Here we look at 6 point defects in crystals that contain silicon. For each one, the change in volume per atom, maximum gap near the Fermi level and distance to the site's neighbours were computed with WC, using SIESTA, and the results are collected in the table.

```
crystal     crystal structure                                               defect  change in volume (%)  max. gap near the Fermi level (eV)  mean distance to neighbours (Å)
SiO2                       C2                           Ga-doped, cell of 24 atoms                  −1.2                                5.54                           1.8443
Si3N4                  P6_3/m                                              12.5% C                   2.8                                2.64                           1.8072
HfTi2SiO8                  Pm                                              12.5% F                   2.8                                2.59                           2.1879
La3Si2N3O4               Immm                                              12.5% F                   1.5                                0.93                           2.6366
SiC                    P6_3mc                                                25% B                  −5.0                                0.43                           1.9231
SiGe                     Amm2  6.25% Sb, +1.5% biaxial strain in the (10-10) plane                   0.9                                0.21                           2.6298
```

In this table, distance to the site's neighbours and maximum gap near the Fermi level tend to pull against each other, with a larger distance to the site's neighbours in most cases pairing with a smaller maximum gap near the Fermi level. Not every pair follows this rule. Ga-doped SiO2 has a larger distance to the site's neighbours than Si3N4 with 12.5% C (1.8443 Å against 1.8072 Å), yet its maximum gap near the Fermi level is larger: 5.54 eV against 2.64 eV. Group the crystals by whether they contain oxygen. The 3 that do have a mean maximum gap near the Fermi level of 3.02 eV, the others one of 1.09 eV.